A comparison of mean nearest-neighbour distance, maximum atomic spin moment and density across crystals of space group C2/m

This table summarises the mean nearest-neighbour distance, maximum atomic spin moment and density of 7 crystals of space group C2/m. The values are not measured but were calculated with PBE in VASP 6.6.1.

| crystal | mean nearest-neighbour distance (Å) | max. spin moment of an atom (μB) | density (g/cm³) |
|---|---|---|---|
| MnCdO2 | 2.2437 | 4.4 | 6.70 |
| MnSnSb2O8 | 1.9354 | 4.1 | 5.15 |
| NaCrO2 | 2.1119 | 2.7 | 4.27 |
| Na2VFeO4 | 2.0825 | 3.6 | 4.21 |
| Fe3P2O10 | 1.6549 | 3.9 | 3.72 |
| Nb2Cu2O7 | 1.8559 | 0.6 | 3.46 |
| NaZr2CoCl11 | 2.4943 | 2.5 | 2.76 |

Within this set, the largest maximum atomic spin moment belongs to MnCdO2 (4.4 μB), while the smallest maximum atomic spin moment is found for Nb2Cu2O7 (0.6 μB). A larger maximum atomic spin moment is, for the most part, accompanied by a higher density. Fe3P2O10 departs from this tendency. Its maximum atomic spin moment is larger than that of NaCrO2 (3.9 μB against 2.7 μB), yet its density is lower (3.72 g/cm³ against 4.27 g/cm³).